## Computed band gaps across crystals of space group C2/m

The following table gathers 6 crystals of space group C2/m, together with their band gaps as calculated at the PBE0+D3(BJ)-ATM level in the unnamed plane-wave code. The crystal structures used here had been relaxed beforehand with PBEsol. The mean atomic mass is included for comparison. It follows from the formula rather than from any calculation.

| crystal | band gap (eV) | mean atomic mass (u) |
|---|---|---|
| YSc5N6 | 1.500 | 33 |
| Sc5AlN6 | 1.849 | 28 |
| Sc5GaN6 | 2.041 | 32 |
| Sc5InN6 | 2.332 | 35 |
| YSc2In2N5 | 3.260 | 48 |
| TaNbO5 | 3.996 | 51 |

The band gap ranges from 1.500 eV for YSc5N6 up to 3.996 eV for TaNbO5. Crystals with a higher mean atomic mass tend to have a larger band gap as well.

You can see an exception in YSc5N6 and Sc5AlN6: YSc5N6 has the higher mean atomic mass of the two, 33 u compared with 28 u, and still its band gap (1.500 eV) is smaller than that of Sc5AlN6 (1.849 eV). The series Sc5AlN6 1.849 eV, Sc5GaN6 2.041 eV, Sc5InN6 2.332 eV shows what happens when one element moves down its group: the band gap rises with every step.